I calculated the formation energies of 17 crystals of two elements with r2SCAN+D4 in the unnamed code, and the results are in the table below. The mean atomic mass needs no calculation of this kind, since it follows from the formula of each crystal.

```
crystal     structure  formation energy (eV/atom)  mean atomic mass (u)
V2O5             Pmmn                      -2.499                  26.0
V2O5             C2/m                      -2.334                  26.0
CaO         CsCl type                      -2.781                  28.0
SrO2             Pnma                      -2.116                  39.9
CoAl        CsCl type                      -0.559                  43.0
ZrSi2            Cmcm                      -0.686                  49.1
Na2Te    antifluorite                      -1.112                  57.9
Ni3Ge           Pm-3m                      -0.264                  62.2
RhAl        CsCl type                      -1.176                  64.9
CsH             Pm-3m                      -0.312                  67.0
GaAs        rock salt                      -0.053                  72.3
AuAl2        fluorite                      -0.466                  83.6
Rh2Ge            Pnma                      -0.482                  92.8
Sr2Sb          I4/mmm                      -1.040                  99.0
W5Ge3          I4/mcm                       0.207                 142.1
PbSe      zinc blende                      -0.406                 143.1
MoPt2            Immm                      -0.395                 162.0
```

- The lowest formation energy belongs to CaO, at -2.781 eV/atom. The highest belongs to W5Ge3, at 0.207 eV/atom.
- As a rule, a higher mean atomic mass goes with a higher formation energy in this table, with some exceptions.
- Compare Sr2Sb and Ni3Ge: the mean atomic mass is higher for Sr2Sb (99.0 u, against 62.2 u), but the formation energy is lower (-1.040 eV/atom, against -0.264 eV/atom).
- Taking the 4 crystals that contain oxygen on their own, their formation energy averages -2.433 eV/atom, against -0.519 eV/atom for the rest.